The table below lists the minimum optical phonon frequency and density of states near the Fermi level of 7 crystals of space group R-3m, which I calculated with PBE in CP2K.

| crystal | min. optical phonon at Γ (cm⁻¹) | DOS within 0.2 eV of the Fermi level (states/eV per atom) |
|---|---|---|
| Cd2AsCl | -32.3 | 0.206 |
| Sb | 105.6 | 0.066 |
| ZnSnSe2 | -108.8 | 0.132 |
| Zn2SeS | -117.3 | 0.215 |
| HgPbTe2 | 35.0 | 0.343 |
| Ga4C | -58.2 | 0.279 |
| Hf2CN | 124.7 | 0.220 |

HgPbTe2 has the highest density of states near the Fermi level in the table, at 0.343 states/eV per atom, while the lowest density of states near the Fermi level, 0.066 states/eV per atom, belongs to Sb. Within this set, the density of states near the Fermi level and the minimum optical phonon frequency vary without any evident connection.

A negative frequency in the table below marks an imaginary mode, which means the structure is unstable in the form considered here.